Listed below are the bulk modulus and band gap of 10 crystals of space group Cm, as calculated in the unnamed plane-wave code with PBEsol.

| crystal | bulk modulus (GPa) | band gap (eV) |
|---|---|---|
| K4Se5S | 17.79 | 0.69 |
| Ga3InTe2S4 | 24.23 | 1.86 |
| Al2InBi2As | 47.19 | 0.00 |
| Zn2CdTe2Se | 50.51 | 0.70 |
| Mg2Zn4Te3S3 | 53.38 | 0.68 |
| In4SbAs2P | 53.78 | 0.00 |
| Ga3InO6 | 74.30 | 1.65 |
| AlInBAs3 | 78.42 | 0.28 |
| NbIn2SbO8 | 153.12 | 1.88 |
| TaNbP2 | 210.77 | 0.00 |

The band gap does not appear to follow the bulk modulus in any consistent way across this set of crystals. Separating the 3 crystals that contain arsenic from the remainder gives mean values of the band gap of 0.09 eV and 1.07 eV, respectively.